Listed are 10 crystals of space group R3m with their band gaps, as calculated with HSE06+D4 in the unnamed code. Structures had previously been relaxed with PBEsol. Mean atomic masses derive from the formulas, not from the calculations.

\begin{tabular}{lrr}
\hline
crystal & mean atomic mass (u) & band gap (eV) \\
\hline
GaInBiAs & 117 & 0.00 \\
In7SbAs6 & 98 & 0.00 \\
Ga3In4As7 & 85 & 0.48 \\
In4SbP3 & 84 & 0.00 \\
Ga4SbP3 & 62 & 0.50 \\
Ga3In2N5 & 51 & 1.25 \\
ZnS & 49 & 3.50 \\
InAlN2 & 42 & 1.94 \\
CaZn3O4 & 38 & 2.68 \\
SiC & 20 & 2.92 \\
\hline
\end{tabular}

The mean band gap is 0.61 eV for the 6 crystals that contain indium and 2.40 eV for the remainder. Crystals with a higher mean atomic mass generally have a smaller band gap. The tendency does not hold for ZnS and CaZn3O4: the mean atomic mass of ZnS is higher (49 u against 38 u), while its band gap is larger (3.50 eV against 2.68 eV).